This memo covers 7 crystals that contain strontium. For each, volume per atom and formation energy were calculated with PBEsol, using GPAW.

```
crystal             volume per atom (Å³)  formation energy (eV/atom)
SrSiB12 (P4/mmm)                   10.18                      0.0196
Sr2TiRuO6 (I4/m)                   11.84                     -2.5770
BaSrTi2O6 (Amm2)                   12.30                     -3.2095
SrWO4 (I4_1/a)                     14.42                     -2.7042
SrTaPbBiO6 (Amm2)                  16.53                     -2.0486
Sr2PdPt3 (R-3m)                    19.54                     -0.7696
SrGa2CdPd (P4/nmm)                 21.16                     -0.5621
```

SrGa2CdPd has the largest volume per atom in the table, at 21.16 Å³. SrSiB12 has the smallest, at 10.18 Å³. No clear link between the formation energy and the volume per atom appears in these results.